This table contains calculated values of band gaps for 9 crystals of space group P3m1. The calculations used PBE+rVV10L and were carried out in VASP. Structures used in these calculations had been relaxed with PBE+D3(BJ). The mean atomic mass is not a calculated result. It follows directly from the chemical formula.

| crystal | band gap (eV) | mean atomic mass (u) |
|---|---|---|
| TiSnS4 | 0.353 | 49 |
| TiSeS | 0.000 | 53 |
| ZrSeS | 0.381 | 67 |
| Mo2TeS3 | 0.307 | 69 |
| ZrNb4TeSe9 | 0.000 | 87 |
| In8Se5S3 | 0.418 | 88 |
| NbMoTeSe3 | 0.000 | 92 |
| HfSeS | 0.530 | 97 |
| GaIn2Te4 | 0.000 | 116 |

From these data, no systematic connection between mean atomic mass and band gap can be stated. For TiSeS 0.000 eV, ZrSeS 0.381 eV, HfSeS 0.530 eV, which differ only in one element taken from successive periods of the same group, each step down the group raises the band gap.